### Calculated values of band gap, minimum optical phonon frequency and maximum zone-centre phonon frequency without LO shift for crystals that contain caesium

For 8 crystals that contain caesium, the table gives the band gap, minimum optical phonon frequency and maximum zone-centre phonon frequency without LO shift as we calculate them with PBE, using GPAW 26.7.0.

```
crystal              band gap (eV)  min. optical phonon at Γ (cm⁻¹)  max. phonon at Γ, no LO shift (cm⁻¹)
Cs2NaFeF6 (Fm-3m)            1.717                               73                                 459.2
Cs2LiYCl6 (Fm-3m)            4.953                               42                                 267.9
Cs3RbF4 (Cmmm)               5.232                               42                                 224.9
CsLaNF (R3m)                 1.507                               40                                 400.7
Cs2InAgCl6 (Fm-3m)           1.028                               32                                 256.8
Cs2InAuBr6 (Fm-3m)           0.000                              -28                                 141.7
Cs2InAuBr6 (I4/mmm)          0.919                              -29                                 206.2
CsRbVF6 (F-43m)              0.000                             -743                                 560.1
```

Of all entries, Cs2NaFeF6 shows the highest minimum optical phonon frequency (73 cm⁻¹) and CsRbVF6 the lowest minimum optical phonon frequency (-743 cm⁻¹). In most cases, a larger band gap goes with a higher minimum optical phonon frequency. Cs3RbF4 and Cs2NaFeF6 go against this tendency. The band gap of Cs3RbF4 is larger (5.232 eV against 1.717 eV), yet its minimum optical phonon frequency is lower (42 cm⁻¹ against 73 cm⁻¹). A minus sign in front of a phonon frequency in the table denotes an imaginary frequency, and an imaginary frequency means that the structure is not stable in this form.